# Calculated formation energy and density of crystals of three elements

The table below lists the formation energy and density of 8 crystals of three elements, all calculated with LDA in VASP.

\begin{tabular}{lrrr}
\hline
crystal & structure & formation energy (eV/atom) & density (g/cm³) \\
\hline
Hg5Te3Se2 & R-3m & -0.0909 & 10.340 \\
Mo6SiGe & F4\_132 & -0.2935 & 9.766 \\
TiMo3C4 & P3m1 & 0.0519 & 6.975 \\
MgZn3Se4 & Pm-3m & -0.6120 & 6.082 \\
Sb4Te3S3 & C2/m & -0.2026 & 5.936 \\
MgGeN2 & Pna2\_1 & -0.9088 & 4.509 \\
TiNb2Al9 & C2/m & -0.4330 & 4.304 \\
SrGeS3 & cubic perovskite & -0.9213 & 4.037 \\
\hline
\end{tabular}

On the whole, the formation energy and the density go up together: a higher formation energy tends to come with a higher density. TiMo3C4 and Hg5Te3Se2 go the other way. Although the formation energy of TiMo3C4 (0.0519 eV/atom) is higher than that of Hg5Te3Se2 (-0.0909 eV/atom), the density of TiMo3C4 (6.975 g/cm³) is lower than that of Hg5Te3Se2 (10.340 g/cm³). The 3 crystals that contain germanium have a mean formation energy of -0.7079 eV/atom, the others one of -0.2573 eV/atom.